Mean nearest-neighbour distance, maximum zone-centre phonon frequency without LO shift and minimum optical phonon frequency for a set of crystals that contain scandium

Below you will find 17 crystals that contain scandium with their mean nearest-neighbour distance, maximum zone-centre phonon frequency without LO shift and minimum optical phonon frequency, all of them computed with PET-OMAD-S in UPET.

```
crystal        structure  mean nearest-neighbour distance (Å)  max. phonon at Γ, no LO shift (cm⁻¹)  min. optical phonon at Γ (cm⁻¹)
Lu2Mg9Sc           P-3m1                               3.1788                                   242                               41
ScPt2        cubic Laves                               2.7747                                   274                              -57
YSc3As4             R-3m                               2.7356                                   278                               89
Sc3GaPb            Pm-3m                               2.7064                                   351                               61
ScAuSi      half-Heusler                               2.6503                                   269                              220
ScNbS3               R-3                               2.4945                                   370                              -49
Sc2ZrS2N2          P-6m2                               2.3382                                   696                              -90
ScInN2              Pmmn                               2.2376                                   564                              115
ScTaC2              R-3m                               2.2315                                   715                              193
YSc3InN5            I4mm                               2.2286                                   639                              103
Sc4GaIn2N7          I4mm                               2.1734                                   691                              -99
Sc4AlGaN6             C2                               2.1476                                   671                              148
Sc2GaN3           I4/mmm                               2.1451                                   666                               84
Sc2AlGa2N5         I-4m2                               1.9754                                   722                               99
ScAlMgO4             R3m                               1.9309                                   706                              138
Sc3Al2BN6           P3m1                               1.8671                                  1170                             -152
Sc3V3N8              P-6                               1.8196                                   951                               66
```

The lowest minimum optical phonon frequency belongs to Sc3Al2BN6, at -152 cm⁻¹. The highest belongs to ScAuSi, at 220 cm⁻¹. Knowing the mean nearest-neighbour distance of one of these crystals doesn't tell you much about its minimum optical phonon frequency. The mean nearest-neighbour distance is almost the same for Sc4GaIn2N7 and Sc4AlGaN6, 2.1734 Å and 2.1476 Å, while the minimum optical phonon frequency differs clearly, -99 cm⁻¹ against 148 cm⁻¹.

In the phonon table, a negative frequency stands for an imaginary one. It means the structure is not stable in this form.